Table of densities of states near the Fermi level: crystals that contain gallium

For 14 crystals that contain gallium I calculated the densities of states near the Fermi level with PBE, using FLEUR. The results are in the table. Before these calculations I had relaxed all crystal structures with PBEsol. Unlike the other columns, the mean atomic mass follows directly from the formula.

| crystal | structure | DOS within 0.2 eV of the Fermi level (states/eV per atom) | mean atomic mass (u) |
|---|---|---|---|
| GaPt7 | Fm-3m | 1.1 | 179 |
| Ta3Ga2 | P4/mbm | 0.3 | 136 |
| Al5Ga | C2/m | 0.4 | 34 |
| Ga3Ni5 | Cmmm | 0.5 | 63 |
| Al2GaInSe6 | P-3m1 | 0.3 | 71 |
| GaInBiSb | R3m | 0.1 | 129 |
| Ga2CO | P3m1 | 0.1 | 42 |
| Ga2InSbP2 | P3m1 | 0.1 | 73 |
| GaRu3 | P6_3/mmc | 1.4 | 93 |
| Ga3Pt2 | P-3m1 | 0.2 | 120 |
| Ga2Hg | antifluorite | 0.4 | 113 |
| Mn3Ga | Fm-3m | 1.2 | 59 |
| GaAs | rock salt | 0.6 | 72 |
| Zn2GaInNi4 | Pmmm | 0.5 | 69 |

Set side by side, the densities of states near the Fermi level and mean atomic masses of these crystals show no clear pattern. Averaged over the 4 crystals that contain indium, the density of states near the Fermi level is 0.2 states/eV per atom. For the rest it is 0.6 states/eV per atom.

These calculations do not tell me whether all of these crystals can be made. Some of them exist only on paper.